### Calculated density of states near the Fermi level and volume per atom of crystals of space group Amm2

For 13 crystals of space group Amm2, the density of states near the Fermi level and volume per atom given here were obtained from LAK calculations carried out with VASP.

```json
[
  {"crystal": "Nb3Ru2C2N3", "DOS within 0.2 eV of the Fermi level (states/eV per atom)": 0.443, "volume per atom (Å³)": 11.03},
  {"crystal": "Ta4NbN5", "DOS within 0.2 eV of the Fermi level (states/eV per atom)": 0.027, "volume per atom (Å³)": 11.13},
  {"crystal": "Ta2Nb3C2N3", "DOS within 0.2 eV of the Fermi level (states/eV per atom)": 0.513, "volume per atom (Å³)": 11.53},
  {"crystal": "YNiC2", "DOS within 0.2 eV of the Fermi level (states/eV per atom)": 0.277, "volume per atom (Å³)": 12.49},
  {"crystal": "Ni3Cu3Sn2", "DOS within 0.2 eV of the Fermi level (states/eV per atom)": 0.537, "volume per atom (Å³)": 13.96},
  {"crystal": "CoRu5Mo2", "DOS within 0.2 eV of the Fermi level (states/eV per atom)": 0.777, "volume per atom (Å³)": 14.12},
  {"crystal": "TiTaSi4", "DOS within 0.2 eV of the Fermi level (states/eV per atom)": 0.412, "volume per atom (Å³)": 14.67},
  {"crystal": "TiNbSi4", "DOS within 0.2 eV of the Fermi level (states/eV per atom)": 0.394, "volume per atom (Å³)": 14.72},
  {"crystal": "Ta2Si3Ge", "DOS within 0.2 eV of the Fermi level (states/eV per atom)": 0.255, "volume per atom (Å³)": 15.18},
  {"crystal": "ZrTiSi4", "DOS within 0.2 eV of the Fermi level (states/eV per atom)": 0.212, "volume per atom (Å³)": 15.72},
  {"crystal": "Ti2TaPd3Ge3", "DOS within 0.2 eV of the Fermi level (states/eV per atom)": 0.449, "volume per atom (Å³)": 16.25},
  {"crystal": "Ca2GaSb", "DOS within 0.2 eV of the Fermi level (states/eV per atom)": 0.522, "volume per atom (Å³)": 28.70},
  {"crystal": "Ca2AlSb", "DOS within 0.2 eV of the Fermi level (states/eV per atom)": 0.539, "volume per atom (Å³)": 29.18}
]
```

At one end of the range stands CoRu5Mo2, whose density of states near the Fermi level of 0.777 states/eV per atom is the highest in the table, and at the other end Ta4NbN5, with 0.027 states/eV per atom. Across these entries, the volume per atom does not follow the density of states near the Fermi level in any recognizable way. Although the density of states near the Fermi level of Ni3Cu3Sn2 (0.537 states/eV per atom) is almost equal to that of Ca2AlSb (0.539 states/eV per atom), their volumes per atom differ markedly, at 13.96 Å³ and 29.18 Å³.